Computed change in volume per atom and distance to the site's neighbours for point defects in crystals that contain molybdenum

This memo covers 7 point defects in crystals that contain molybdenum. Their change in volume per atom and distance to the site's neighbours come from PET-OMat-S calculations run in UPET 0.3.1 and are given in the table that follows.

| crystal | crystal structure | defect | change in volume (%) | mean distance to neighbours (Å) |
|---|---|---|---|---|
| Sr2NiMoO6 | I4/m | Fe-doped, cell of 40 atoms | 0.1 | 2.047 |
| ZnMoO4 | P2/c | Cu-doped, cell of 24 atoms | -0.2 | 2.120 |
| HfMoN2 | P-6 | 11.1% Zr | 0.1 | 2.132 |
| TaMo3N4 | P-6m2 | 25% C | 1.3 | 2.203 |
| Ba3MoO6 | C2/m | Lu-doped, cell of 40 atoms | -3.0 | 2.265 |
| WMo4 | C2/m | 6.25% Ta | 0.7 | 2.766 |
| PtMo3 | Pm-3n | W-doped, cell of 32 atoms | 0.1 | 2.910 |

The largest distance to the site's neighbours in the table belongs to W-doped PtMo3, and the smallest distance to the site's neighbours belongs to Fe-doped Sr2NiMoO6. No clear trend links distance to the site's neighbours to change in volume per atom in this set of crystals.